## Crystals of three elements, computed mean nearest-neighbour distance, density and formation energy

Calculations with SevenNet-l3i5+D3(BJ) in SevenNet were carried out for 12 crystals of three elements. The table gives the resulting mean nearest-neighbour distance, density and formation energy. The mean atomic mass is derived from the formula alone and does not come from the calculations.

```
crystal,mean nearest-neighbour distance (Å),density (g/cm³),mean atomic mass (u),formation energy (eV/atom)
MgGeO3 (P4mm),1.87,4.19,28.99,-1.95
LaAlO3 (Imma),2.02,6.51,42.78,-3.43
CuBiCl4 (C2/m),2.63,4.55,69.05,-0.81
MgZn3Te4 (Cm),2.66,5.13,91.36,-0.49
MgTi2O5 (Cmcm),1.89,3.62,25.00,-3.03
Al5GaN6 (P31m),1.89,3.78,24.06,-1.39
CsCdBr3 (P6_3/mmc),3.01,4.65,97.01,-1.49
MgCd7O8 (R3m),2.17,6.03,58.70,-1.19
Sr3Nb2O8 (R-3m),2.00,4.64,44.36,-2.88
Al2GaSb3 (Imm2),2.64,4.70,81.49,-0.09
ZnCd3Te4 (Cm),2.74,5.72,114.13,-0.36
SiGeO4 (P2),1.66,3.47,27.45,-2.23
```

A larger mean nearest-neighbour distance generally goes together with a higher mean atomic mass in this table. Comparing Al5GaN6 with SiGeO4 gives a counterexample. The mean nearest-neighbour distance is larger for Al5GaN6 (1.89 Å against 1.66 Å), while the mean atomic mass is lower (24.06 u against 27.45 u). The largest mean nearest-neighbour distance in the table belongs to CsCdBr3, at 3.01 Å. The smallest belongs to SiGeO4, at 1.66 Å.